Density of states near the Fermi level and volume per atom of crystals that contain scandium, calculated

Calculated values of density of states near the Fermi level and volume per atom follow for 8 crystals that contain scandium. Method: SCAN. Program: VASP. Note on the mass column: it is taken from the formula and was not calculated.

\begin{tabular}{lrrrr}
\hline
crystal & structure & DOS within 0.2 eV of the Fermi level (states/eV per atom) & volume per atom (Å³) & mean atomic mass (u) \\
\hline
Sc2GeS & R-3m & 0.260 & 19.299 & 48.7 \\
ScInTe2 & R-3m & 0.209 & 30.895 & 103.7 \\
Sc2GeTe & R-3m & 0.146 & 23.278 & 72.5 \\
ScCo2Si2 & I4/mmm & 0.389 & 13.245 & 43.8 \\
ScP2 & P6/mmm & 0.433 & 16.789 & 35.6 \\
MgSc2Ga2 & P4/mbm & 0.646 & 19.717 & 50.7 \\
ScTa & P4/mmm & 1.002 & 19.656 & 113.0 \\
ScGa3 & Cu3Au type & 0.395 & 16.852 & 63.5 \\
\hline
\end{tabular}

The trend is positive. Crystals whose mean atomic mass is higher usually show a larger volume per atom. ScTa and Sc2GeTe do not fit. With 113.0 u against 72.5 u, ScTa has the higher mean atomic mass. Its volume per atom, 19.656 Å³, is nonetheless smaller than that of Sc2GeTe, 23.278 Å³. The volume per atom of ScInTe2 is the largest in the set (30.895 Å³). The volume per atom of ScCo2Si2 is the smallest (13.245 Å³).